**Crystals of space group Pbcn compared by volume per atom and density**

This table collects 14 crystals of space group Pbcn together with their volume per atom and density. The values come from calculations with SevenNet-0, run in SevenNet 0.13.0. You do not need a calculation for the mean atomic mass: it comes straight from the formula.

| crystal | mean atomic mass (u) | volume per atom (Å³) | density (g/cm³) |
|---|---|---|---|
| ZrS2 | 51.8 | 23.1 | 3.7 |
| Al2O3 | 20.4 | 8.6 | 4.0 |
| MgNb2O6 | 34.0 | 11.9 | 4.8 |
| ZrO2 | 41.1 | 13.2 | 5.2 |
| Y2O3 | 45.2 | 14.5 | 5.2 |
| ZrSe2 | 83.1 | 26.2 | 5.3 |
| GeO2 | 34.9 | 9.5 | 6.1 |
| Ga2O3 | 37.5 | 9.8 | 6.4 |
| WO3 | 58.0 | 14.4 | 6.7 |
| SnO2 | 50.2 | 12.4 | 6.7 |
| In2O3 | 55.5 | 12.9 | 7.2 |
| PbO2 | 79.7 | 14.5 | 9.2 |
| Ir2Se3 | 124.3 | 18.6 | 11.1 |
| W2C | 126.6 | 12.7 | 16.6 |

The largest volume per atom belongs to ZrSe2 (26.2 Å³), and the smallest to Al2O3 (8.6 Å³). Crystals with a higher mean atomic mass mostly have a larger volume per atom as well. The trend is not followed by W2C and ZrS2. The mean atomic mass of W2C is higher (126.6 u, against 51.8 u for ZrS2), while the volume per atom of W2C, at 12.7 Å³, is smaller than the 23.1 Å³ of ZrS2. In2O3 and Y2O3 are another exception: In2O3 has the higher mean atomic mass (55.5 u against 45.2 u), yet its volume per atom is smaller than that of Y2O3 (12.9 Å³ against 14.5 Å³).